### Calculated mean nearest-neighbour distance and density of crystals of three elements

For 7 crystals of three elements, the table lists mean nearest-neighbour distance and density. These are calculated values, obtained with PET-OMat-S in UPET 0.3.1.

```
crystal   structure  mean nearest-neighbour distance (Å)  density (g/cm³)
Cs2BaSi4       Ima2                               2.8869             3.40
Al2SbP       P4/mmm                               2.7248             4.22
Mg3V2As3        R32                               2.6506             4.67
Ca2Cu6P5     I4/mmm                               2.4461             5.18
Nb2CrN3       P-6m2                               2.1757             7.55
Al4Ni3Pt     P4/mmm                               2.5260             7.83
WMoSi4         Cmme                               2.6059             7.96
```

On the whole, crystals with a higher density have a smaller mean nearest-neighbour distance, though not without exceptions. WMoSi4 goes against this: its density is higher than that of Ca2Cu6P5 (7.96 g/cm³ against 5.18 g/cm³), yet its mean nearest-neighbour distance is larger (2.6059 Å against 2.4461 Å). WMoSi4 has the highest density in the table, at 7.96 g/cm³, and Cs2BaSi4 the lowest, at 3.40 g/cm³.